## Calculated maximum zone-centre phonon frequency without LO shift and minimum optical phonon frequency of crystals that contain sulfur

For 9 crystals that contain sulfur, the maximum zone-centre phonon frequency without LO shift and minimum optical phonon frequency were calculated with PET-MAD-S 1.6 in UPET, and the results are collected in the following table. The mean atomic mass given in the table is not a result of the calculations but follows directly from the formula.

```
crystal	structure	mean atomic mass (u)	max. phonon at Γ, no LO shift (cm⁻¹)	min. optical phonon at Γ (cm⁻¹)
Zn3CdSeS3	Cm	60.5	328	51.6
KTiS2	P-3m1	37.8	404	112.8
In2SeS2	Cc	74.5	331	55.7
SnPb2SeS2	Imm2	112.7	201	-122.6
GeAs2Te2S2	I-4m2	77.4	222	-175.1
Na2LiAs3S6	P2/m	39.2	444	-362.4
Zn3Sb2S2Cl8	C2/m	52.5	400	-73.1
In2S3	R-3c	65.2	345	63.4
HgPbS2	R-3m	118.0	238	51.6
```

As a rule, though not without exceptions, the crystals with the higher maximum zone-centre phonon frequencies without LO shift are those with the lower mean atomic masses. Comparison of In2SeS2 with Zn3CdSeS3 shows a departure from this pattern. The maximum zone-centre phonon frequency without LO shift of In2SeS2 is higher (331 cm⁻¹ compared with 328 cm⁻¹), whereas its mean atomic mass is higher (74.5 u compared with 60.5 u). The highest maximum zone-centre phonon frequency without LO shift in the table is found for Na2LiAs3S6 (444 cm⁻¹), and the lowest maximum zone-centre phonon frequency without LO shift for SnPb2SeS2 (201 cm⁻¹). In the table, imaginary phonon frequencies are listed as negative values, and any such value indicates that the structure is not stable in the form considered.